The following values of density of states near the Fermi level and work function were calculated for 8 films with (001) faces with r2SCAN+rVV10, using the unnamed plane-wave code. The crystal structures had been relaxed beforehand with PBEsol.

```
crystal        crystal structure                     film  DOS within 0.2 eV of the Fermi level (states/eV per atom)  work function (eV)
Ti2CrN3(001)                Immm                   17.5 Å                                                      0.314                3.36
Cu3Pd(001)                     –  14 Å, Pd at the surface                                                      0.416                5.18
Ni2SiGe(001)                P2_1                    4.6 Å                                                      0.394                4.70
CoNiSi2(001)                P2_1                    8.8 Å                                                      0.472                4.81
CoNiSiGe(001)               P2_1                   13.6 Å                                                      0.447                4.64
LaMnSi2(001)                Cmcm                    6.0 Å                                                      0.328                3.53
Co3B(001)                   Pnma                   10.9 Å                                                      0.729                4.85
Co2Cu(001)                  P2/m                   18.2 Å                                                      0.655                5.03
```

As a rule, though with exceptions, the crystals with a larger work function also have a higher density of states near the Fermi level. Cu3Pd(001) and CoNiSi2(001) run against this tendency: Cu3Pd(001) has the larger work function (5.18 eV against 4.81 eV), yet its density of states near the Fermi level is lower (0.416 states/eV per atom against 0.472 states/eV per atom).

CoNiSi2(001) and Co3B(001) have nearly the same work function (4.81 eV and 4.85 eV), but their density of states near the Fermi level differs clearly: 0.472 states/eV per atom against 0.729 states/eV per atom. Co3B(001) shows the highest density of states near the Fermi level, 0.729 states/eV per atom, while Ti2CrN3(001) shows the lowest density of states near the Fermi level, 0.314 states/eV per atom.